Calculated formation energy and lattice parameter c of crystals of space group Pmc2_1

This memo reports the formation energy and lattice parameter c of 8 crystals of space group Pmc2_1. All values were calculated with TPSS using VASP 6.6.1.

```
crystal   formation energy (eV/atom)  c (Å)
TiIrSi2                       -0.568  6.297
TaIrSi2                       -0.327  6.201
Pd2SiGe                       -0.483  5.746
Pt2SiGe                       -0.537  5.695
PdPtSiGe                      -0.505  5.680
ScInN2                        -0.796  5.522
GaInN2                        -0.180  5.493
InAlN2                        -0.662  5.408
```

The values of lattice parameter c do not follow those of formation energy in any recognizable pattern here. The largest lattice parameter c in the table belongs to TiIrSi2 (6.297 Å). The smallest belongs to InAlN2 (5.408 Å).